Effective electron mass, effective hole mass and minimum direct gap of crystals of four elements, calculated values

Using PBEsol in SIESTA, we calculated the effective electron mass, effective hole mass and minimum direct gap of 8 crystals of four elements, which the table below summarizes. Mean atomic masses are obtained from the formula and are not results of the calculations. Calculations of this kind do not show whether all of these crystals can be made, and some exist only on paper.

```json
[
  {"crystal": "La2MgHfO6", "structure": "R-3", "electron mass (mₑ)": 2.21, "hole mass (mₑ)": 1.06, "minimum direct gap (eV)": 4.5, "mean atomic mass (u)": 58},
  {"crystal": "Zn4PbSeS4", "structure": "R3m", "electron mass (mₑ)": 1.01, "hole mass (mₑ)": 0.48, "minimum direct gap (eV)": 1.3, "mean atomic mass (u)": 68},
  {"crystal": "CaAgPO4", "structure": "Cmcm", "electron mass (mₑ)": 0.41, "hole mass (mₑ)": 1.48, "minimum direct gap (eV)": 2.9, "mean atomic mass (u)": 35},
  {"crystal": "ZrSnPb2O6", "structure": "P4mm", "electron mass (mₑ)": 0.39, "hole mass (mₑ)": 1.02, "minimum direct gap (eV)": 2.5, "mean atomic mass (u)": 72},
  {"crystal": "K2CdPbCl6", "structure": "P4/mmm", "electron mass (mₑ)": 0.38, "hole mass (mₑ)": 0.22, "minimum direct gap (eV)": 2.3, "mean atomic mass (u)": 61},
  {"crystal": "Al2BAsP2", "structure": "P3m1", "electron mass (mₑ)": 0.33, "hole mass (mₑ)": 0.29, "minimum direct gap (eV)": 1.3, "mean atomic mass (u)": 34},
  {"crystal": "NaLi2CuS2", "structure": "P-6m2", "electron mass (mₑ)": 0.15, "hole mass (mₑ)": 0.55, "minimum direct gap (eV)": 0.7, "mean atomic mass (u)": 27},
  {"crystal": "MgCd5SeS5", "structure": "P3m1", "electron mass (mₑ)": 0.14, "hole mass (mₑ)": 0.42, "minimum direct gap (eV)": 1.1, "mean atomic mass (u)": 69}
]
```

Values of the minimum direct gap lie between 0.7 eV, for NaLi2CuS2, and 4.5 eV, for La2MgHfO6. The effective electron mass mostly increases together with the minimum direct gap. The trend does not hold for ZrSnPb2O6 and Zn4PbSeS4. Although the minimum direct gap of ZrSnPb2O6 is larger (2.5 eV compared with 1.3 eV), its effective electron mass is smaller, at 0.39 mₑ against 1.01 mₑ. The mean minimum direct gap is 3.3 eV among the 3 crystals that contain oxygen and 1.3 eV among the rest.